**Computed maximum gap near the Fermi level, maximum atomic spin moment and distance to the site's neighbours for point defects in crystals that contain sulfur**

For 7 point defects in crystals that contain sulfur, the maximum gap near the Fermi level, maximum atomic spin moment and distance to the site's neighbours given in the table were obtained from PBEsol calculations performed with the unnamed plane-wave code.

| crystal | crystal structure | defect | max. gap near the Fermi level (eV) | max. spin moment of an atom (μB) | mean distance to neighbours (Å) |
|---|---|---|---|---|---|
| KAuS | Cmcm | N-doped, cell of 24 atoms | 1.325 | 0.446 | 1.9784 |
| BeS | zinc blende | Si-doped, cell of 54 atoms | 1.114 | 0.477 | 2.2398 |
| InPS4 | C2 | 12.5% As, +0.75% biaxial strain in the (100) plane | 1.061 | 0.272 | 2.3033 |
| ZnCdSeS | Pmm2 | Mn-doped, +0.75% biaxial strain in the (100) plane, cell of 32 atoms | 0.688 | 3.989 | 2.4410 |
| AgGaS2 | I-42d | As-doped, cell of 32 atoms | 0.594 | 0.189 | 2.4646 |
| Lu4S5O | C2 | 20% As | 0.840 | 0.327 | 2.8420 |
| BaLa2MnS5 | I4/mcm | Lu-doped, cell of 36 atoms | 0.211 | 3.825 | 2.8761 |

The maximum atomic spin moment is largest for Mn-doped ZnCdSeS (3.989 μB) and smallest for As-doped AgGaS2 (0.189 μB). In this set of crystals, knowing the maximum gap near the Fermi level gives little indication of the maximum atomic spin moment.